**Comparing crystals of four elements by density and effective hole mass**

For 9 crystals of four elements we calculated the density and effective hole mass with AM05 in VASP 6.6.1, and the results are in the table below. Unlike the other columns, the mean atomic mass needs no calculation beyond the formula.

| crystal | density (g/cm³) | mean atomic mass (u) | hole mass (mₑ) |
|---|---|---|---|
| YAl4BN6 (P3m1) | 3.745 | 24.3 | 0.739 |
| TiSiGe2O8 (Cmmm) | 5.158 | 29.1 | 1.550 |
| YV2InO8 (I-4) | 5.274 | 36.1 | 2.323 |
| ZrGeSn2O8 (Pmm2) | 6.658 | 44.1 | 1.695 |
| KTiTlF6 (P3m1) | 4.660 | 45.0 | 1.990 |
| Sr2H2BrCl (P4mm) | 3.953 | 48.8 | 0.819 |
| Ba2TiPbO6 (P4/mmm) | 7.381 | 62.6 | 1.252 |
| BaSn2PbO6 (Amm2) | 8.066 | 67.8 | 1.375 |
| Cs4Sn4Br5Cl7 (Pm) | 3.852 | 82.7 | 1.560 |

In this table the effective hole mass and the density do not seem to be related in any clear way. The largest effective hole mass in the table belongs to YV2InO8 (2.323 mₑ), the smallest effective hole mass to YAl4BN6 (0.739 mₑ). These results don't settle whether each crystal can be made. Some of them have only ever existed on paper.